The table below lists the distance to the site's neighbours, change in volume per atom and substitution energy of 10 point defects in crystals that contain oxygen. All values were calculated with SevenNet-0 in SevenNet.

```
crystal,crystal structure,defect,mean distance to neighbours (Å),change in volume (%),substitution energy (eV)
GeSnO4,P2/c,"Al-doped, cell of 24 atoms",1.9298,0.18,-2.144
BaSrTa2O6,P4/mmm,"N-doped, cell of 40 atoms",1.9548,0.12,1.857
InCuO2,R-3m,"Ga-doped, cell of 28 atoms",2.0448,-2.85,-0.545
HfNb3O8,Immm,"N-doped, cell of 24 atoms",2.0738,0.44,3.019
MgZnO2,P4/mmm,"N-doped, cell of 32 atoms",2.1221,0.09,4.547
BaRuO3,P6_3/mmc,"S-doped, cell of 30 atoms",2.3490,4.15,2.285
KNbO3,P4mm,"Se-doped, cell of 40 atoms",2.4473,5.59,4.344
TiO2,I4_1/amd,"Se-doped, cell of 30 atoms",2.4957,5.93,4.964
CaCuO2,P4/mmm,"Sb-doped, cell of 32 atoms",2.5270,1.79,4.035
SrCa4O5,C2/m,"S-doped, cell of 30 atoms",2.6712,4.28,2.967
```

In most cases, a larger change in volume per atom goes together with a larger distance to the site's neighbours. Al-doped GeSnO4 is an exception to this trend: its change in volume per atom is larger than that of Ga-doped InCuO2 (0.18 % against -2.85 %), yet its distance to the site's neighbours is smaller (1.9298 Å against 2.0448 Å). Se-doped KNbO3 and Sb-doped CaCuO2 are likewise an exception, since Se-doped KNbO3 has the larger change in volume per atom, 5.59 % compared with 1.79 %, but a distance to the site's neighbours that is smaller: 2.4473 Å compared with 2.5270 Å. The distance to the site's neighbours ranges from 1.9298 Å for Al-doped GeSnO4 to 2.6712 Å for S-doped SrCa4O5.

Each defect is neutral, and its energy is computed for atoms exchanged with the pure elements.